Calculated minimum direct gap and electron affinity of 12 films that contain sodium (r2SCAN, VASP). The crystal structures had been relaxed with PBEsol before these calculations.

```
crystal         crystal structure                     film  minimum direct gap (eV)  electron affinity (eV)
K2Na3Cl5(001)                   –   14 Å, K at the surface                     5.48                     0.4
NaAlSi(100)                     –   8 Å, Al at the surface                     0.34                     3.2
KNaI2(11-20)                 R-3m                    7.1 Å                     3.95                     1.6
Na3PTeS3(001)                   –  14 Å, Te at the surface                     2.00                     3.9
NaBiTe2(11-20)                R3m                   10.5 Å                     1.26                     3.9
NaYSO(11-20)                 P3m1                    8.5 Å                     3.51                     1.7
Na2CdSnS4(001)              I-42m                   16.4 Å                     0.93                     5.5
NaC(110)                 I4_1/acd                   11.8 Å                     3.50                     1.7
Na3PS4(001)                     –   14 Å, S at the surface                     2.87                     3.1
NaLiAl2O4(010)               C2/m                    7.1 Å                     3.80                     1.7
NaGaTe2(101)               I4/mcm                   10.4 Å                     1.34                     4.0
NaMgF3(100)                  Pnma                   11.0 Å                     6.81                     1.7
```

- The minimum direct gap ranges from 0.34 eV for NaAlSi(100) to 6.81 eV for NaMgF3(100).
- As the minimum direct gap rises, the electron affinity mostly falls.
- Compared with NaAlSi(100), NaGaTe2(101) has the larger minimum direct gap (1.34 eV against 0.34 eV), yet its electron affinity of 4.0 eV is larger than the 3.2 eV of NaAlSi(100).
- The mean minimum direct gap is 1.53 eV among the 3 crystals that contain tellurium and 3.47 eV among the others.